## Calculated minimum optical phonon frequency and maximum zone-centre phonon frequency without LO shift of crystals that contain germanium

The table below lists the minimum optical phonon frequency and maximum zone-centre phonon frequency without LO shift of 12 crystals that contain germanium, calculated with rVV10 in the unnamed plane-wave code. Unlike the other columns, the mean atomic mass is obtained from the formula rather than from the calculations.

| crystal | min. optical phonon at Γ (cm⁻¹) | mean atomic mass (u) | max. phonon at Γ, no LO shift (cm⁻¹) |
|---|---|---|---|
| SiGeS4 (I4_1/a) | 42 | 38 | 559.5 |
| GeBiSbS4 (R3m) | 41 | 76 | 270.2 |
| GeSnTe2 (Pmn2_1) | 15 | 112 | 164.3 |
| GeSe (Pnma) | 23 | 76 | 209.2 |
| TiGeSe4 (P2/m) | -47 | 73 | 262.3 |
| GeBiSbSe4 (R3m) | 37 | 103 | 194.0 |
| GeSnPb2F8 (P4mm) | -150 | 63 | 478.6 |
| Ge2BiSbTe5 (P3m1) | -57 | 124 | 155.9 |
| Sc2GeTe4 (R3m) | 28 | 96 | 233.7 |
| GeBiSbTe4 (R3m) | 34 | 131 | 161.6 |
| GeSb2S4 (I-4m2) | -168 | 63 | 211.7 |
| SiGeO4 (I4_1/a) | 86 | 27 | 832.6 |

In general, a higher maximum zone-centre phonon frequency without LO shift goes with a lower mean atomic mass, although the trend is not strict. The comparison of GeBiSbS4 with GeSb2S4 departs from the trend: the maximum zone-centre phonon frequency without LO shift is 270.2 cm⁻¹ for GeBiSbS4 and 211.7 cm⁻¹ for GeSb2S4, but the mean atomic mass is 76 u and 63 u, so GeBiSbS4 has the higher value. Of the crystals in the table, 4 contain tellurium. Their mean maximum zone-centre phonon frequency without LO shift is 178.9 cm⁻¹, against 377.3 cm⁻¹ for the others. Imaginary phonon frequencies are listed in the table as negative values. Any such entry indicates that the structure, as given, is not stable.